For 10 crystals of space group Amm2 that contain nickel, the formation energy, density, maximum zone-centre phonon frequency without LO shift and Debye temperature given below were calculated with MACE-MPA-0 using MACE 0.3.16.

```
crystal,formation energy (eV/atom),density (g/cm³),"max. phonon at Γ, no LO shift (cm⁻¹)",elastic Debye temperature (K)
Ni2PdPt3Si3,-0.561,11.935,411.71,237.0
NiPt2Ge2,-0.385,12.783,229.74,264.7
Ni2Cu3AgSn2,-0.015,9.206,196.53,274.4
NiPd5Si3,-0.616,8.882,378.54,294.7
NiPdGe,-0.403,9.437,274.72,295.5
La2AlGa3Ni2,-0.604,6.468,274.59,306.9
CoNi2Pd3,0.085,10.215,233.06,335.8
Mn5NiGeSn,-0.016,8.174,233.80,352.5
LiGaNi3Cu3,-0.121,7.851,416.12,355.5
Al3NiCuRh,-0.513,6.368,351.92,422.8
```

As the Debye temperature increases, the density tends to decrease. Take CoNi2Pd3 and NiPd5Si3. The Debye temperature of CoNi2Pd3 is higher, 335.8 K against 294.7 K, but its density, 10.215 g/cm³, is higher than that of NiPd5Si3, 8.882 g/cm³.